We consider 10 crystals that contain bromine. Their mean nearest-neighbour distance, formation energy and density were computed in UPET 0.3.1 at the PET-OMat-S+D3(BJ) level and are listed below. Unlike the other columns, the mean atomic mass requires no calculation. The formula determines it.

```
crystal,structure,mean nearest-neighbour distance (Å),formation energy (eV/atom),mean atomic mass (u),density (g/cm³)
Li6HS2Br,C2,2.1140,-1.183,18.67,1.897
TaPBr8,P2/m,2.4910,-0.834,85.12,4.900
TaAsBr8,P2/m,2.5208,-0.906,89.51,4.993
SnPbBr6,R3,2.6973,-1.042,100.67,4.907
Bi3SbS4Br4,Pm,2.7400,-0.726,99.71,6.203
BiSBr,Pnma,2.7661,-0.752,106.98,6.621
RbInBr4,P2_1/c,2.7683,-1.400,86.65,4.179
CsRbSiI5Br,Imm2,2.9098,-1.183,106.76,4.542
CsPbBrCl2,P4/mmm,3.0934,-1.701,98.18,4.278
In2IBr,Amm2,3.1203,-0.775,109.11,5.362
```

At the top of the range lies Bi3SbS4Br4, with a formation energy of −0.726 eV/atom. At the bottom lies CsPbBrCl2, with −1.701 eV/atom. The formation energy and the density tend to rise together. Where the formation energy is higher, the density is mostly higher too. Compare Li6HS2Br and CsPbBrCl2. The formation energy of Li6HS2Br is higher, at −1.183 eV/atom against −1.701 eV/atom. Yet its density is lower: 1.897 g/cm³ against 4.278 g/cm³.